### Calculated ionisation energy, mean nearest-neighbour distance, electron affinity and minimum direct gap for films that contain oxygen

PBEsol calculations in SIESTA 5.4.2 supplied the ionisation energy, mean nearest-neighbour distance, electron affinity and minimum direct gap of the 19 films that contain oxygen in the following table.

| crystal | crystal structure | film | ionisation energy (eV) | mean nearest-neighbour distance (Å) | electron affinity (eV) | minimum direct gap (eV) |
|---|---|---|---|---|---|---|
| CsCuO(100) | Cmcm | 8.9 Å | 2.204 | 2.209 | 1.24 | 0.962 |
| Ba2TiO4(001) | I4/mmm | 20.2 Å | 2.808 | 2.192 | 1.05 | 1.915 |
| MgZnO2(110) | P4/mmm | 12.6 Å | 4.443 | 2.116 | 2.93 | 2.761 |
| InCuO2(11-20) | P3m1 | 3.5 Å | 4.995 | 1.960 | 4.34 | 1.020 |
| Bi2O3(010) | P2_1/c | 4.0 Å | 5.141 | 2.139 | 2.17 | 3.052 |
| ZnO(001) | rock salt | 4.3 Å | 5.246 | 2.107 | 4.13 | 2.546 |
| LiAlO2(11-20) | R-3m | 4.2 Å | 5.252 | 1.871 | 2.85 | 2.402 |
| CdPdO2(110) | Pmna | 3.5 Å | 5.497 | 1.998 | 4.87 | 0.779 |
| SiSnSeO3(010) | – | 9 Å, Se at the surface | 5.512 | 1.897 | 4.84 | 0.775 |
| TaAgO3(11-20) | R-3c | 11.0 Å | 5.793 | 1.989 | 3.88 | 1.976 |
| KIO3(100) | P2_1/m | 8.3 Å | 6.107 | 2.042 | 2.91 | 3.264 |
| ScTaO4(001) | P2/c | 7.6 Å | 6.297 | 1.921 | 3.33 | 2.971 |
| CsSO2F(010) | Pnma | 12.6 Å | 6.397 | 1.865 | 2.51 | 3.898 |
| Si4SeO7(110) | – | 12 Å, Se at the surface | 6.454 | 1.673 | 3.88 | 2.630 |
| LaNbO4(001) | I4_1/a | 11.7 Å | 6.707 | 1.960 | 3.01 | 3.775 |
| HfTiO4(100) | – | 12 Å, O at the surface | 7.119 | 1.897 | 3.70 | 3.458 |
| TiO2(100) | P4_2/mnm | 6.9 Å | 7.676 | 1.871 | 5.57 | 2.106 |
| GeO2(0001) | P3_121 | 13.3 Å | 8.184 | 1.767 | 5.12 | 3.249 |
| SiO2(100) | rutile | 6.4 Å | 8.693 | 1.737 | 4.24 | 4.510 |

The largest mean nearest-neighbour distance belongs to CsCuO(100) (2.209 Å) and the smallest to Si4SeO7(110) (1.673 Å). Sorting the table by ionisation energy shows the mean nearest-neighbour distance decreasing for the most part.

An exception is LaNbO4(001): its ionisation energy is higher than that of LiAlO2(11-20) (6.707 eV against 5.252 eV), yet its mean nearest-neighbour distance is larger (1.960 Å against 1.871 Å). KIO3(100) and InCuO2(11-20) likewise depart from the tendency. With 6.107 eV against 4.995 eV, KIO3(100) has the higher ionisation energy, but its mean nearest-neighbour distance (2.042 Å) is larger than that of InCuO2(11-20) (1.960 Å).